This page collects calculated formation energy, volume per atom and net spin moment per atom for 9 crystals of three elements. The calculations used PBE+U as implemented in VASP. The column for mean atomic mass is taken from the formula of each crystal rather than calculated.

```
crystal               formation energy (eV/atom)  mean atomic mass (u)  volume per atom (Å³)  net moment per atom (μB)
Ga2Ni2O5 (P6_3/mmc)                        -1.48                    37                 11.11                       0.4
Ba2Mn6O13 (C2/m)                           -2.18                    39                 12.70                       1.0
Cr2FeF9 (Cmcm)                             -2.92                    28                 15.05                       0.0
CsV3O8 (P2_1/m)                            -2.38                    34                 15.85                       0.0
Eu2In2O5 (Pbam)                            -2.43                    68                 15.92                       1.5
Mn2Ag2O3 (P4_32_12)                        -1.17                    53                 15.99                       0.0
CsFe2O3 (C2/m)                             -1.51                    49                 18.90                       0.2
EuAu3Ge (P4/nmm)                           -0.52                   163                 22.59                       0.0
Gd3Mg2Tl2 (P6_3/mmc)                       -0.15                   133                 28.81                       0.0
```

Across the table the volume per atom ranges from 11.11 Å³ for Ga2Ni2O5 to 28.81 Å³ for Gd3Mg2Tl2. The mean atomic mass and the volume per atom tend to rise together: where the mean atomic mass is higher, the volume per atom is usually larger. The tendency does not hold for Ga2Ni2O5 and Cr2FeF9. With a mean atomic mass of 37 u against 28 u, Ga2Ni2O5 still has a volume per atom of 11.11 Å³, which is smaller than the 15.05 Å³ of Cr2FeF9. Averaged over the 6 crystals that contain oxygen, the volume per atom is 15.08 Å³. For the rest it is 22.15 Å³.